This table gathers 7 sheets that contain boron and gives the layer spacing and band gap of each, as LDA predicts them in CP2K 2026.2.

```
crystal                  form  layer spacing (Å)  band gap (eV)
BSb       parallel, Sb over B               3.04            0.3
BN                   5 layers               3.26            4.3
B4PN3                2 layers               3.50            2.8
BAs                  4 layers               3.66            0.0
B2TeC                2 layers               6.25            0.0
GaB3AsN3             2 layers               6.65            0.0
NiBBiN               2 layers               7.79            0.0
```

Between BSb, at 3.04 Å, and NiBBiN, at 7.79 Å, lie the layer spacings of all the other crystals. The table shows an opposing tendency: a larger layer spacing usually goes with a smaller band gap. With a layer spacing of 3.26 Å, BN outranks BSb at 3.04 Å. Its band gap, however, comes out larger: 4.3 eV for BN against 0.3 eV for BSb.